Calculations with r2SCAN in the unnamed code gave elastic constant C13, density of states near the Fermi level, Young's modulus and density for 7 crystals of space group R-3m that contain carbon, as tabulated below.

\begin{tabular}{lrrrr}
\hline
crystal & C13 (GPa) & DOS within 0.2 eV of the Fermi level (states/eV per atom) & Young's modulus (GPa) & density (g/cm³) \\
\hline
ZrW3C4 & 247 & 0.401 & 473.6 & 13.12 \\
Ti2CO & 138 & 0.412 & 363.3 & 5.14 \\
Ti2AsC & 127 & 0.587 & 224.6 & 5.66 \\
ZrAlC2 & 124 & 0.572 & 215.0 & 5.13 \\
Lu2C & 24 & 0.573 & 112.0 & 9.75 \\
Y2C & 23 & 0.772 & 79.1 & 4.54 \\
Gd2C & 19 & 0.419 & 68.6 & 7.66 \\
\hline
\end{tabular}

Young's modulus and elastic constant C13 rank these crystals identically. At the top of the Young's modulus range is ZrW3C4 with 473.6 GPa. At the bottom is Gd2C with 68.6 GPa.